### A table of band gap and birefringence for crystals of three elements

Using AM05 in VASP 6.6.1, we calculated the band gap and birefringence of 8 crystals of three elements, and the results are listed below. The geometries come from an earlier relaxation with PBE.

```
crystal,band gap (eV),"birefringence, extraordinary less ordinary index"
Na3SbS4 (I-43m),1.9,0.0000
ScAlN2 (P3m1),3.2,-0.0041
AlBN2 (P3m1),4.1,-0.0022
KZnF3 (cubic perovskite),3.6,0.0000
ScGa2N3 (P6_3mc),2.1,-0.0217
AlGa2N3 (P6_3mc),2.4,0.0365
Ge2SiN4 (I-42d),2.4,-0.0093
GaAlN2 (P3m1),2.7,0.0416
```

There is no obvious link between birefringence and band gap among these crystals.